Volume per atom and density computed for a set of crystals that contain gold

We calculated volume per atom and density for 8 crystals that contain gold. All values come from r2SCAN calculations carried out in GPAW 26.7.0.

| crystal | volume per atom (Å³) | density (g/cm³) |
|---|---|---|
| V3Au (Cu3Au type) | 14.454 | 10.05 |
| NaAuHg (P-6m2) | 22.179 | 10.50 |
| YNbCoAu (Amm2) | 18.825 | 9.65 |
| InAuSe2 (P-4m2) | 27.725 | 7.03 |
| CaLaAuSi3 (Amm2) | 22.143 | 5.75 |
| K3AuO (Pm-3m) | 28.417 | 3.86 |
| NaAuAs (P6_3/mmc) | 22.898 | 7.13 |
| CdAu3 (Fm-3m) | 18.320 | 15.94 |

In density, the table spans from K3AuO, at 3.86 g/cm³, up to CdAu3, at 15.94 g/cm³. Crystals with a higher density tend to have a smaller volume per atom, though not in every case. The tendency does not hold for NaAuHg and YNbCoAu. Although the density of NaAuHg is higher (10.50 g/cm³ compared with 9.65 g/cm³), its volume per atom of 22.179 Å³ is larger than the 18.825 Å³ of YNbCoAu. The atoms in NaAuHg are heavier on average than those in YNbCoAu, with a mean atomic mass of 140 u against 109 u. Since density is this mass divided by the volume per atom, the heavier atoms make NaAuHg the denser of the two despite its larger volume per atom.